Calculated distance to the site's neighbours and change in volume per atom of point defects in crystals that contain phosphorus

This table holds calculated values of the distance to the site's neighbours and change in volume per atom for 16 point defects in crystals that contain phosphorus. All calculations used r2SCAN and were run in VASP.

| crystal | crystal structure | defect | mean distance to neighbours (Å) | change in volume (%) |
|---|---|---|---|---|
| TaP | I4_1md | Sc-doped, cell of 36 atoms | 2.57 | 0.7 |
| Al2BP3 | P3m1 | 8.33% Se | 2.46 | 0.8 |
| Al2Ga3InP6 | Pmm2 | 8.33% S | 2.44 | 0.0 |
| GaAlP2 | R3m | Cd-doped, cell of 32 atoms | 2.52 | 1.3 |
| K4ZnAsP | R3m | Ba-doped, cell of 28 atoms | 3.73 | 0.0 |
| YP5 | P2_1/m | Hf-doped, cell of 36 atoms | 2.83 | -2.7 |
| TaWMo3P5 | P3m1 | 20% Se | 2.61 | 2.8 |
| InP | zinc blende | Sn-doped, cell of 32 atoms | 2.61 | 1.0 |
| B3As2P | Imm2 | Ge-doped, cell of 30 atoms | 2.08 | -0.1 |
| In2AsP | R3m | Pb-doped, cell of 28 atoms | 2.74 | 1.9 |
| B5Sb2AsP2 | R3m | Bi-doped, cell of 30 atoms | 2.27 | 0.9 |
| Ca2PI | R-3m | 14.3% Se | 3.14 | -2.8 |
| AlP | zinc blende | 12.5% Br | 2.98 | 4.0 |
| BaCuP | P6_3/mmc | S-doped, cell of 24 atoms | 2.63 | 0.1 |
| In4AsP3 | P-43m | Sn-doped, cell of 32 atoms | 2.73 | 1.5 |
| ZrRuP | P-62m | Sb-doped, cell of 27 atoms | 2.80 | 2.8 |

We see no clear connection between the distance to the site's neighbours and the change in volume per atom among these crystals.